Formation energy and volume per atom computed for a set of crystals that contain calcium

The table lists the formation energy and volume per atom of 10 crystals that contain calcium, calculated with SevenNet-0 in SevenNet.

| crystal | structure | formation energy (eV/atom) | volume per atom (Å³) |
|---|---|---|---|
| KCaBi | P4/nmm | -0.668 | 42.0 |
| Rb2SrCaBr6 | P2_1/c | -2.095 | 38.2 |
| CaBi2 | Cmcm | -0.558 | 31.6 |
| BaCaS2 | R-3m | -2.103 | 28.2 |
| CaZnO2 | P3m1 | -2.095 | 15.2 |
| Ca2In2O5 | Ima2 | -2.170 | 14.6 |
| Ca2HfSnO6 | Amm2 | -2.742 | 13.9 |
| Ca2TiNbO6 | Pmm2 | -2.909 | 12.8 |
| SrCaTi2O6 | Pmm2 | -3.161 | 12.3 |
| SrCaTi2O6 | I-42m | -3.170 | 11.9 |

Most crystals with a larger volume per atom also show a higher formation energy. An exception appears when KCaBi is compared with CaBi2. With a volume per atom of 42.0 Å³ against 31.6 Å³, KCaBi has the larger volume per atom, while its formation energy (-0.668 eV/atom) is lower than that of CaBi2 (-0.558 eV/atom).

Averaged over the 6 crystals that contain oxygen, the volume per atom is 13.4 Å³. The remaining crystals average 35.0 Å³. Among these crystals, the volume per atom is largest for KCaBi (42.0 Å³) and smallest for SrCaTi2O6 (I-42m) (11.9 Å³).